The following 6 point defects in crystals that contain lead are listed with their distance to the site's neighbours and change in volume per atom, as calculated in the unnamed plane-wave code with r2SCAN+rVV10+SOC.

```
crystal     crystal structure                      defect  mean distance to neighbours (Å)  change in volume (%)
Sn3Pb3Se5S               P3m1  Sb-doped, cell of 48 atoms                            2.877                 0.730
GePb3TeSe3                 Cm                    16.7% Cl                            3.155                 0.491
Pb2SeS                   R-3m  Bi-doped, cell of 28 atoms                            2.960                 0.054
PbS                 rock salt  Ca-doped, cell of 54 atoms                            2.872                -0.348
PbO                    P6_3mc  Bi-doped, cell of 32 atoms                            2.207                -0.544
PbO2                     Pa-3                      25% Ge                            1.925                -9.034
```

In most cases, the larger the distance to the site's neighbours, the larger the change in volume per atom. The tendency does not hold for GePb3TeSe3 with 16.7% Cl and Sb-doped Sn3Pb3Se5S. Although the distance to the site's neighbours of GePb3TeSe3 with 16.7% Cl (3.155 Å) is larger than that of Sb-doped Sn3Pb3Se5S (2.877 Å), its change in volume per atom (0.491 %) is smaller than that of Sb-doped Sn3Pb3Se5S (0.730 %).